## Table of lattice parameter c and density for crystals with the wurtzite structure

The following table holds calculated values. It gives the lattice parameter c and density for 6 crystals with the wurtzite structure. The calculations used r2SCAN+D3(BJ) in GPAW.

```
crystal   c (Å)  density (g/cm³)
CuI      6.9908              5.8
HgBr     9.4942              7.5
HgF      8.1886             10.6
InAs     7.0374              5.6
BN       4.1963              3.5
MgO      4.9814              2.9
```

The largest lattice parameter c belongs to HgBr. The smallest lattice parameter c belongs to BN. In most cases, the crystal with the larger lattice parameter c also has the higher density. Compare HgBr with HgF. The lattice parameter c is larger for HgBr (9.4942 Å against 8.1886 Å). The density is lower for HgBr (7.5 g/cm³ against 10.6 g/cm³). This runs against the tendency.